### Densities of crystals of two elements

Using the unnamed code, I obtained the densities of 11 crystals of two elements at the HSE06 level. These calculated values are listed in the table. The mean atomic mass is given for reference and comes from the chemical formula, not from any calculation.

| crystal | density (g/cm³) | mean atomic mass (u) |
|---|---|---|
| Li2O (antifluorite) | 2.084 | 10.0 |
| TaNb5 (F-43m) | 9.690 | 107.6 |
| Fe7Ni (Fm-3m) | 7.465 | 56.2 |
| Hf3N2 (R-3m) | 13.489 | 112.7 |
| LuTe (WC type) | 9.028 | 151.3 |
| SiGe (wurtzite) | 3.914 | 50.4 |
| Pt4W (I4/m) | 21.252 | 192.8 |
| Ti6Ta (I4/mmm) | 6.362 | 66.9 |
| InTe (I4/mmm) | 6.736 | 121.2 |
| MgTe (R3m) | 3.736 | 76.0 |
| AuGe4 (Ccce) | 8.544 | 97.5 |

- Of the crystals in the table, Pt4W has the highest density, 21.252 g/cm³, and Li2O has the lowest, 2.084 g/cm³.
- I observe a general tendency for the density to be higher in crystals whose mean atomic mass is higher, with some exceptions.
- The trend breaks down for LuTe relative to Hf3N2. Its mean atomic mass is higher, at 151.3 u against 112.7 u, but its density is lower, at 9.028 g/cm³ against 13.489 g/cm³.
- The volume per atom of LuTe is 27.825 Å³, against 13.874 Å³ for Hf3N2. This difference is why LuTe is the less dense crystal, even though its atoms are the heavier ones.
- I also find the opposite behaviour for InTe and TaNb5, where the higher mean atomic mass belongs to InTe (121.2 u, compared with 107.6 u for TaNb5) but the density of InTe, 6.736 g/cm³, is lower than the 9.690 g/cm³ obtained for TaNb5.
- That InTe is less dense than TaNb5 even though its atoms are heavier is explained by the space they occupy, 29.882 Å³ per atom compared with 18.436 Å³ for TaNb5.